The table below lists the elastic constant C12, Young's modulus, volume per atom and elastic constant C33 of 10 crystals that contain titanium. All values were calculated with PET-OMAD-S in UPET.

\begin{tabular}{lrrrrr}
\hline
crystal & structure & C12 (GPa) & Young's modulus (GPa) & volume per atom (Å³) & C33 (GPa) \\
\hline
TiRu6W & P4/mmm & 222.95 & 326 & 13.841 & 381.3 \\
TiAl2Ru3 & P-3m1 & 138.12 & 243 & 13.466 & 335.5 \\
Ti2Ru3Mo & P4/mmm & 125.99 & 266 & 14.168 & 346.1 \\
TiAl2W5 & P-4m2 & 123.31 & 280 & 15.227 & 398.5 \\
Ti3AlN4 & P3m1 & 135.11 & 208 & 11.505 & 265.9 \\
TiWCN & R3m & 171.82 & 422 & 9.874 & 481.2 \\
Ti5V2C2N5 & R3m & 159.68 & 417 & 9.177 & 446.1 \\
Ti2Ge2SeS & P4mm & 93.92 & 175 & 15.938 & 202.2 \\
TiAlPt2 & P4mm & 174.80 & 116 & 15.471 & 281.3 \\
TiNb4AlC2 & P-6m2 & 105.59 & 202 & 14.512 & 289.2 \\
\hline
\end{tabular}

In most cases, a crystal with a larger volume per atom has a lower Young's modulus. TiAl2W5 departs from this tendency: its volume per atom is larger than that of Ti3AlN4 (15.227 Å³ against 11.505 Å³), yet its Young's modulus is higher (280 GPa against 208 GPa). The Young's modulus of TiAl2W5 is 280 GPa and that of TiAlPt2 is 116 GPa, a clear difference, even though their volume per atom is nearly the same (15.227 Å³ and 15.471 Å³). If the table is split, the 3 crystals that contain nitrogen give a mean volume per atom of 10.185 Å³, and the remaining crystals give 14.660 Å³.